Calculated elastic constant C33 and bulk modulus of crystals that contain titanium

This table presents the elastic constant C33 and bulk modulus of 11 crystals that contain titanium. The values were computed with PET-MAD-S 1.6 using UPET 0.3.1. The mean atomic mass is obtained from the formula, not from the computational results.

```
crystal     structure  mean atomic mass (u)  C33 (GPa)  bulk modulus (GPa)
Ti4NbN5          R-3m                    35        395                 257
TiNbAl6        P4/mmm                    38        226                 110
TiMoN2            R3m                    43        442                 216
Ti4ZnGeC2       P-6m2                    44        227                 140
Rb4TiPtF12      P-3m1                    45         41                  31
TiNb4C2N3         R3m                    49        354                 247
TiAl2Rh         P-6m2                    51        234                 125
Ba2TiMoO6      P4/mmm                    51        290                 169
HfTi2Nb2N5       R-3m                    53        376                 242
TiWN             P3m1                    82        396                 270
TiTa2W2C5      I4/mmm                    84        617                 293
```

A higher bulk modulus is usually accompanied by a higher elastic constant C33 in this table. Not every pair follows the trend. Ti4NbN5, whose bulk modulus is higher than that of TiMoN2 (257 GPa versus 216 GPa), has an elastic constant C33 of 395 GPa, which is lower than the 442 GPa found for TiMoN2. At the upper end of the range of elastic constants C33 stands TiTa2W2C5 with 617 GPa, and at the lower end Rb4TiPtF12 with 41 GPa.